## Table of elastic constant C33, volume per atom and elastic constant C11 for crystals that contain aluminium

This table holds the elastic constant C33, volume per atom and elastic constant C11 that I calculated for 17 crystals that contain aluminium. The calculations were done with PBEsol in the unnamed code.

| crystal | structure | C33 (GPa) | volume per atom (Å³) | C11 (GPa) |
|---|---|---|---|---|
| Ti2Al2Cu2PtIr | P-4m2 | 209.3 | 13.93 | 293.2 |
| Al2RhMo | P4/mmm | 317.7 | 14.02 | 347.7 |
| Sc3Al3Ga2Pt | P-62m | 201.0 | 17.34 | 197.9 |
| AlIn3N4 | P3m1 | 273.8 | 14.20 | 229.6 |
| Sc3Al3In5BN12 | P31m | 258.3 | 12.84 | 259.8 |
| Ti2AlCu | I4/mmm | 178.4 | 14.68 | 165.1 |
| Al2Au | CdI2 type | 253.2 | 16.69 | 119.4 |
| MnAl2Si | P6_3/mmc | 254.4 | 13.54 | 299.9 |
| Ta3Al5 | P4/mmm | 217.4 | 16.03 | 200.6 |
| TiTaAlMo | P4mm | 235.1 | 16.05 | 276.8 |
| Al2SbP | P3m1 | 137.0 | 24.50 | 115.5 |
| Al2CuAsSe2 | I-4m2 | 99.5 | 21.80 | 126.2 |
| YSc2Al2N5 | R-3m | 458.6 | 10.63 | 406.9 |
| VAlC2 | R-3m | 460.2 | 9.05 | 492.3 |
| HfAl2W3C2 | P3m1 | 338.0 | 13.72 | 345.2 |
| TiAlCu2 | P4mm | 143.9 | 13.40 | 166.8 |
| Al2Pt | I4/mmm | 364.2 | 14.94 | 178.5 |

Of all the crystals, Al2SbP has the largest volume per atom, at 24.50 Å³, and VAlC2 has the smallest, at 9.05 Å³. The volume per atom and the elastic constant C11 tend to move in opposite directions: a larger volume per atom usually comes with a lower elastic constant C11. An exception is TiTaAlMo: its volume per atom (16.05 Å³) is larger than that of TiAlCu2 (13.40 Å³), yet its elastic constant C11 (276.8 GPa) is higher than that of TiAlCu2 (166.8 GPa).